**Results for crystals with the wurtzite structure: minimum direct gap, density and lattice parameter a**

CP2K was used to calculate minimum direct gap, density and lattice parameter a at the rev-vdW-DF2 level for 12 crystals with the wurtzite structure, and the table reports the values obtained.

| crystal | minimum direct gap (eV) | density (g/cm³) | a (Å) |
|---|---|---|---|
| CdTe | 0.508 | 5.50 | 4.6706 |
| ZnTe | 0.947 | 5.42 | 4.3609 |
| SiSn | 0.194 | 4.33 | 4.2873 |
| CdS | 0.927 | 4.62 | 4.2017 |
| AlAs | 1.731 | 3.60 | 4.0383 |
| SiGe | 0.430 | 3.79 | 3.9494 |
| LiCl | 5.789 | 1.71 | 3.9102 |
| AlP | 2.419 | 2.31 | 3.8790 |
| ZnS | 1.927 | 4.03 | 3.8365 |
| SnC | 1.228 | 6.49 | 3.6113 |
| BP | 2.824 | 2.95 | 3.1979 |
| SiC | 4.080 | 3.18 | 3.0880 |

In general, where the lattice parameter a is larger, the minimum direct gap is smaller. Compare ZnTe (lattice parameter a 4.3609 Å, minimum direct gap 0.947 eV) with SiGe (lattice parameter a 3.9494 Å, minimum direct gap 0.430 eV). Here the crystal with the larger lattice parameter a has the larger minimum direct gap. The comparison of LiCl with SnC gives a further deviation. Although the lattice parameter a of LiCl is larger (3.9102 Å against 3.6113 Å), the minimum direct gap of LiCl is larger (5.789 eV against 1.228 eV). Lattice parameter a ranges from 3.0880 Å for SiC to 4.6706 Å for CdTe.